Computed with PET-OMAD-S (UPET 0.3.1): distance to the site's neighbours, change in volume per atom and substitution energy for 12 antimony-doped crystals.

```
crystal	crystal structure	defect	mean distance to neighbours (Å)	change in volume (%)	substitution energy (eV)
Nb3Sn	Pm-3n	Sb-doped, cell of 32 atoms	2.9288	-0.144	-0.505
SiSn	R-3m	Sb-doped, cell of 28 atoms	2.7859	2.760	0.115
SiGe6Sn	P3m1	Sb-doped, cell of 32 atoms	2.6406	0.415	0.291
Sn3PbTe4	Pm-3m	Sb-doped, cell of 32 atoms	3.0934	-0.729	0.700
SnC	R-3m	Sb-doped, cell of 28 atoms	2.2230	0.385	0.753
Si5Ge3C2	R3m	Sb-doped, cell of 30 atoms	2.5594	2.046	1.277
Si2GeC	P3m1	Sb-doped, cell of 36 atoms	2.4649	1.859	1.440
HfTiSi2	P2_1/m	Sb-doped, cell of 32 atoms	2.7438	2.127	2.014
WMoN2	Pmm2	Sb-doped, cell of 32 atoms	2.3713	2.664	3.199
MoSi3C4	P3m1	Sb-doped, cell of 32 atoms	2.0606	2.765	3.345
Nb8N5	Cmmm	Sb-doped, cell of 26 atoms	2.3394	2.236	4.657
Mg2ZnO3	P-3m1	Sb-doped, +1.2% biaxial strain in the (0001) plane, cell of 24 atoms	2.2672	4.175	7.412
```

Where the distance to the site's neighbours is larger, the substitution energy is mostly lower. Compare Sb-doped HfTiSi2 and Sb-doped SnC: the distance to the site's neighbours of Sb-doped HfTiSi2 is larger (2.7438 Å against 2.2230 Å), while its substitution energy is higher (2.014 eV against 0.753 eV).

The largest distance to the site's neighbours belongs to Sb-doped Sn3PbTe4 (3.0934 Å) and the smallest to Sb-doped MoSi3C4 (2.0606 Å). For the 5 entries that contain tin, the distance to the site's neighbours averages 2.7343 Å. The remaining ones average 2.4009 Å. Defect energies here are for neutral defects, with atoms exchanged with the pure elements.